# Computed band gaps for crystals that contain oxygen

This table collects LDA results for the band gaps of 9 crystals that contain oxygen. I performed the calculations with Quantum ESPRESSO. The geometries come from an earlier relaxation with r2SCAN, not from the method used for the properties. I list the mean atomic mass for reference. It follows from the chemical formula rather than from the calculations.

```
crystal    structure  mean atomic mass (u)  band gap (eV)
HfWO5             Pm                 63.19            0.5
LiSbO3           R-3                 35.34            3.0
CaSn2PbO6      Fm-3m                 58.07            1.4
LiHC2O2          P-1                 10.66            3.1
SiO2          rutile                 20.03            5.5
Pt2SeO        P4/mmm                121.28            0.0
BaO2          I4/mmm                 56.44            2.0
MgSiAs2O8       Amm2                 27.52            2.2
Cs2O            Pnma                 93.94            1.5
```

SiO2 shows the largest band gap in the table, 5.5 eV, while Pt2SeO shows the smallest, 0.0 eV. Across the table, the band gap and the mean atomic mass broadly move in opposite directions. An exception: LiSbO3 has a larger band gap than MgSiAs2O8 (3.0 eV against 2.2 eV), yet its mean atomic mass of 35.34 u is higher than the 27.52 u of MgSiAs2O8.